## Substitution energy and change in volume per atom for a set of point defects in crystals that contain bismuth

Listed here are the substitution energy and change in volume per atom of 7 point defects in crystals that contain bismuth. All values were obtained from SevenNet-l3i5+D3(BJ) calculations run in SevenNet.

```
crystal     crystal structure                      defect  substitution energy (eV)  change in volume (%)
AlInBi2                 P-4m2  Si-doped, cell of 32 atoms                      0.50                  0.06
Cs2AgBiBr6              Fm-3m  Sb-doped, cell of 40 atoms                      0.47                 -0.76
Bi2SeO2                I4/mmm  Te-doped, cell of 25 atoms                      0.41                  1.45
TaBiO4                    P-1  Sb-doped, cell of 24 atoms                      0.41                 -0.02
LiBiCl6                   R-3  Zn-doped, cell of 32 atoms                      0.25                 -0.61
Bi4Te3S3                  R3m  Se-doped, cell of 30 atoms                      0.20                  0.69
Li3Bi                P6_3/mmc  Se-doped, cell of 24 atoms                     -1.36                 -1.82
```

No consistent tendency linking substitution energy to change in volume per atom can be made out from these data. In terms of substitution energy, Si-doped AlInBi2 comes out on top with 0.50 eV, and Se-doped Li3Bi at the bottom with -1.36 eV.